## Calculated band gaps for crystals of space group P6_3mc

The band gaps of 11 crystals of space group P6_3mc, calculated at the WC level with FLEUR, are listed in the table. Prior to these calculations, all structures were relaxed with PBE+D3(BJ). Mean atomic masses were obtained from the formulae rather than from the calculations. Calculated with WC, band gaps typically fall below the measured values.

<table>
<tr><th>crystal</th><th>band gap (eV)</th><th>mean atomic mass (u)</th></tr>
<tr><td>SnS2</td><td>1.0</td><td>60.9</td></tr>
<tr><td>CdCl2</td><td>3.4</td><td>61.1</td></tr>
<tr><td>GaInS2</td><td>0.9</td><td>62.2</td></tr>
<tr><td>Ga2SeS</td><td>1.1</td><td>62.6</td></tr>
<tr><td>NbSeS</td><td>0.0</td><td>68.0</td></tr>
<tr><td>MoSeS</td><td>0.6</td><td>69.0</td></tr>
<tr><td>Ga2TeSe</td><td>0.3</td><td>86.5</td></tr>
<tr><td>CdBr2</td><td>2.7</td><td>90.7</td></tr>
<tr><td>WSeS</td><td>0.8</td><td>98.3</td></tr>
<tr><td>MoTeSe</td><td>0.5</td><td>100.8</td></tr>
<tr><td>CdI2</td><td>2.1</td><td>122.1</td></tr>
</table>

With 3.4 eV, the band gap of CdCl2 is the largest in the set. The smallest band gap, 0.0 eV, is calculated for NbSeS. A clear connection between band gap and mean atomic mass cannot be established from these data. The 3 crystals that contain cadmium show a mean band gap of 2.7 eV, compared with 0.7 eV for the remaining ones. The band gap decreases monotonically in the series CdCl2 3.4 eV, CdBr2 2.7 eV, CdI2 2.1 eV, which differs only in one element taken from successive periods of the same group.